# Results for crystals of space group P-4m2: lattice parameter a, maximum zone-centre phonon frequency without LO shift and elastic constant C33

For 6 crystals of space group P-4m2, the lattice parameter a, maximum zone-centre phonon frequency without LO shift and elastic constant C33 were calculated with SevenNet-l3i5+D3(BJ) using SevenNet 0.13.0, and the results are given below.

| crystal | a (Å) | max. phonon at Γ, no LO shift (cm⁻¹) | C33 (GPa) |
|---|---|---|---|
| Ti2NiPtGe2 | 4.03 | 291 | 235 |
| Hf2NiPtGe2 | 4.20 | 245 | 233 |
| Zr2NiPtGe2 | 4.23 | 237 | 216 |
| In2AsP | 4.24 | 320 | 91 |
| SiSnS4 | 3.53 | 538 | 22 |
| SiGeS4 | 3.40 | 584 | 20 |

Among the listed crystals, the elastic constant C33 of Ti2NiPtGe2 is highest and that of SiGeS4 is lowest, with 235 GPa and 20 GPa respectively. For most crystals in the table, a higher elastic constant C33 is accompanied by a lower maximum zone-centre phonon frequency without LO shift. An exception to this tendency is Ti2NiPtGe2: its elastic constant C33 is higher than that of Zr2NiPtGe2 (235 GPa against 216 GPa), yet its maximum zone-centre phonon frequency without LO shift is higher (291 cm⁻¹ against 237 cm⁻¹). The average elastic constant C33 differs between the 3 crystals that contain nickel (228 GPa) and the rest of the table (44 GPa). When one element is exchanged for the next heavier member of its group, as in Ti2NiPtGe2 235 GPa, Zr2NiPtGe2 216 GPa, Hf2NiPtGe2 233 GPa, the elastic constant C33 increases at some steps and decreases at others.